The formation energy, volume per atom and minimum direct gap in this table come from TM calculations in VASP 6.6.1 and cover 6 crystals that contain zirconium.

```
crystal           structure  formation energy (eV/atom)  volume per atom (Å³)  minimum direct gap (eV)
MgZrTlIr              F-43m                      −0.281                  18.1                    1.120
Zr2N2O               I4/mmm                      −2.119                  17.8                    2.037
MgZrInIr              F-43m                      −0.513                  17.7                    1.371
MgZrAlIr              F-43m                      −0.624                  16.4                    1.502
ZrGeO3     cubic perovskite                      −2.115                  13.9                    1.794
SrSc2ZrO6            P4/mmm                      −2.988                  12.7                    1.391
```

Of all entries, Zr2N2O has the largest minimum direct gap, at 2.037 eV, and MgZrTlIr has the smallest, at 1.120 eV. On the whole, formation energy falls as minimum direct gap rises in this table, with some exceptions. One exception is ZrGeO3: its minimum direct gap is larger than that of SrSc2ZrO6 (1.794 eV against 1.391 eV), yet its formation energy is higher (−2.115 eV/atom against −2.988 eV/atom).